The numbers below are calculated, not measured. They give band gaps for 12 crystals of space group R3m that contain sulfur, from PBE+D3(BJ) runs in CP2K. The structures were relaxed with PBEsol before these calculations. The mean atomic mass is not a result of the runs. It comes from the formula.

| crystal | band gap (eV) | mean atomic mass (u) |
|---|---|---|
| InAuSeS | 0.000 | 106 |
| Cd5TeSeS3 | 0.000 | 86 |
| InAgSeS | 0.000 | 83 |
| InCuSeS | 0.000 | 72 |
| Mg2Cd2HgS5 | 0.949 | 63 |
| CdZnS2 | 1.377 | 60 |
| Zn2SeS | 1.516 | 60 |
| MgZn3SeS3 | 1.674 | 49 |
| MgZn3CdS5 | 1.712 | 49 |
| ZnS | 2.213 | 49 |
| ZnSiCS | 0.901 | 34 |
| Mg5SeS4 | 2.583 | 33 |

If you sort by band gap, the mean atomic mass mostly drops as you go. A larger band gap tends to mean a lower mean atomic mass. It doesn't hold for every pair. Zn2SeS has a band gap of 1.516 eV and ZnSiCS one of 0.901 eV. Still, the mean atomic mass of Zn2SeS (60 u) is higher than that of ZnSiCS (34 u). The mean band gap is 0.000 eV for the 3 crystals that contain indium. For all others it is 1.436 eV.